Density of states near the Fermi level, density and volume per atom in a set of crystals that contain titanium

For 12 crystals that contain titanium, the density of states near the Fermi level, density and volume per atom were calculated with r2SCAN using the unnamed code. The results are collected in the following table. Unlike the other columns, the mean atomic mass is derived from the formula alone and not from the calculations.

| crystal | mean atomic mass (u) | DOS within 0.2 eV of the Fermi level (states/eV per atom) | density (g/cm³) | volume per atom (Å³) |
|---|---|---|---|---|
| Ti2TaC2N (P-3m1) | 52 | 0.33 | 8.48 | 10.27 |
| HfTi2NbN4 (P-6m2) | 53 | 0.41 | 8.49 | 10.34 |
| TiMo3N4 (P-6m2) | 49 | 0.43 | 8.22 | 9.90 |
| TiTaNb2N4 (P4mm) | 59 | 0.43 | 9.36 | 10.43 |
| ZrTiW2N4 (I-4m2) | 70 | 0.52 | 11.21 | 10.42 |
| TiAl2Mo (I4/mmm) | 49 | 0.53 | 5.32 | 15.42 |
| ZrTiCu (I4mm) | 68 | 0.54 | 6.52 | 17.21 |
| TiAl5Cu (P4/mmm) | 35 | 0.55 | 3.73 | 15.66 |
| TiVSi2 (P4/mmm) | 39 | 0.73 | 4.18 | 15.40 |
| Ti2NbRu4W (Pmmm) | 97 | 0.78 | 10.90 | 14.79 |
| Zr2TiAl (P4/mmm) | 64 | 1.05 | 5.36 | 19.93 |
| TiTa2Mo3 (P4/mmm) | 116 | 1.10 | 11.81 | 16.35 |

The crystals TiTa2Mo3 and Ti2TaC2N mark the two ends of the range in density of states near the Fermi level, with 1.10 states/eV per atom and 0.33 states/eV per atom, respectively. The volume per atom and the density of states near the Fermi level show a broad tendency to go together. Crystals with a larger volume per atom mostly also have a higher density of states near the Fermi level. The trend does not hold for all pairs. The volume per atom of ZrTiCu is larger than that of Ti2NbRu4W (17.21 Å³ against 14.79 Å³), but its density of states near the Fermi level is lower (0.54 states/eV per atom against 0.78 states/eV per atom). The 5 crystals that contain nitrogen have a mean density of states near the Fermi level of 0.42 states/eV per atom, compared with 0.75 states/eV per atom for the remaining ones.